All entries in the table come from GFN1-xTB calculations in tblite 0.8.0 and give the Debye temperature and maximum zone-centre phonon frequency without LO shift of 17 crystals of four elements.

\begin{tabular}{lrr}
\hline
crystal & elastic Debye temperature (K) & max. phonon at Γ, no LO shift (cm⁻¹) \\
\hline
Al7SbAs2P4 (Cm) & 377.4 & 434.54 \\
HfSi4GeN8 (F-43m) & 660.9 & 868.38 \\
B4SbAsP2 (Cm) & 689.1 & 763.70 \\
Ga5SbAs3P (R3m) & 263.6 & 296.70 \\
Al3Ga3AsP5 (Pmm2) & 380.1 & 401.06 \\
AlGa3In2P6 (Cm) & 276.0 & 341.78 \\
Ga8GeSnO16 (P-1) & 439.2 & 639.27 \\
Co2Ni2Si3Ge (Pm) & 399.1 & 381.68 \\
Al3BAs2P2 (Pm) & 415.8 & 560.83 \\
Al2Ga2SbAs3 (Cm) & 263.2 & 325.87 \\
Al2InAsP4 (P3m1) & 280.1 & 379.94 \\
B4SbAs2P (R3m) & 641.2 & 763.32 \\
B5SbAs2P2 (Imm2) & 682.1 & 752.98 \\
Al3BAs2P2 (Pmm2) & 424.8 & 563.92 \\
AlB5As2P4 (Cm) & 701.5 & 725.03 \\
AlGa7As6P2 (R3) & 316.3 & 387.98 \\
B5SbAs2P2 (R3m) & 683.9 & 782.67 \\
\hline
\end{tabular}

In most cases, the higher the Debye temperature, the higher the maximum zone-centre phonon frequency without LO shift. Compared with HfSi4GeN8, AlB5As2P4 has a higher Debye temperature (701.5 K versus 660.9 K) and yet a lower maximum zone-centre phonon frequency without LO shift (725.03 cm⁻¹ versus 868.38 cm⁻¹). Co2Ni2Si3Ge and Al7SbAs2P4 likewise deviate from the trend. With 399.1 K, the Debye temperature of Co2Ni2Si3Ge is higher than the 377.4 K of Al7SbAs2P4, but the maximum zone-centre phonon frequency without LO shift of Co2Ni2Si3Ge is lower: 381.68 cm⁻¹ against 434.54 cm⁻¹. The mean Debye temperature is 605.5 K among the 7 crystals that contain boron and 365.6 K among the rest.